# Computed density and mean nearest-neighbour distance for crystals that contain tellurium

For 13 crystals that contain tellurium, the density and mean nearest-neighbour distance were calculated with Stillinger-Weber using LAMMPS. The results are tabulated below. The mean atomic mass was added from the formula and did not come from the calculations.

```
crystal       structure  density (g/cm³)  mean atomic mass (u)  mean nearest-neighbour distance (Å)
Hg4Te3Se          I-42m            8.140                158.02                                2.705
ZnHg4Te5           Imm2            7.681                150.57                                2.735
CdHg3Te3S           R3m            7.467                141.13                                2.652
Cd2Hg2TeSe3          Pm            7.027                123.81                                2.647
Cd4Te3Se            R3m            5.850                113.93                                2.730
Zn3CdTe4             Cm            5.726                102.37                                2.658
Zn4Te3Se          P-4m2            5.572                 90.41                                2.580
Zn3CdTe2Se2          Pm            5.597                 90.21                                2.525
Zn2CdTeSe2         P3m1            5.576                 88.12                                2.529
Zn4HgTe2SeS2        R3m            5.785                 86.04                                2.476
Zn5Hg2TeS6          R3m            5.501                 74.86                                2.403
Zn5CdTeSe3S2         Cm            5.097                 72.33                                2.438
Zn10TeSe3S6          P1            4.625                 60.53                                2.390
```

In most cases, a crystal with a higher mean atomic mass also showed a higher density. Zn4Te3Se and Zn4HgTe2SeS2 were one exception. Although Zn4Te3Se had the higher mean atomic mass (90.41 u, against 86.04 u for Zn4HgTe2SeS2), its density of 5.572 g/cm³ was lower than the 5.785 g/cm³ of Zn4HgTe2SeS2. Why Zn4Te3Se was less dense than Zn4HgTe2SeS2 despite heavier atoms: each atom took up more room (26.9 Å³ against 24.7 Å³). With density equal to mean atomic mass over volume per atom, this was the full explanation.